Using VASP 6.6.1, the effective electron mass and ionisation energy were calculated at the rev-vdW-DF2 level for 19 single layers, and the values are summarised in the following table.

| crystal | electron mass (mₑ) | ionisation energy (eV) |
|---|---|---|
| Bi3SbTe6 | 0.09 | 5.5 |
| BAs | 0.16 | 5.1 |
| GeAs | 0.16 | 5.4 |
| Ga2SeS | 0.18 | 6.2 |
| ZnBi2Te4 | 0.22 | 5.2 |
| PbI2 | 0.26 | 6.5 |
| HfSe2 | 0.32 | 5.7 |
| HfSeS | 0.32 | 5.9 |
| Hf2Se3S | 0.33 | 5.8 |
| SnS2 | 0.38 | 6.9 |
| GeO | 0.41 | 5.7 |
| W2Se3S | 0.43 | 5.4 |
| PbO | 0.43 | 4.8 |
| ZrS2 | 0.49 | 6.6 |
| CrAgP2Se6 | 0.51 | 5.6 |
| CrSiTe3 | 0.64 | 5.1 |
| BN | 0.95 | 6.0 |
| CrClO | 0.97 | 5.8 |
| CrPS4 | 1.07 | 5.9 |

The largest effective electron mass in the table is that of CrPS4 (1.07 mₑ), and the smallest is that of Bi3SbTe6 (0.09 mₑ). We find no evident correlation between the effective electron mass and the ionisation energy across these crystals. Separating the table into the 4 crystals that contain chromium and the others gives mean effective electron masses of 0.80 mₑ and 0.34 mₑ respectively.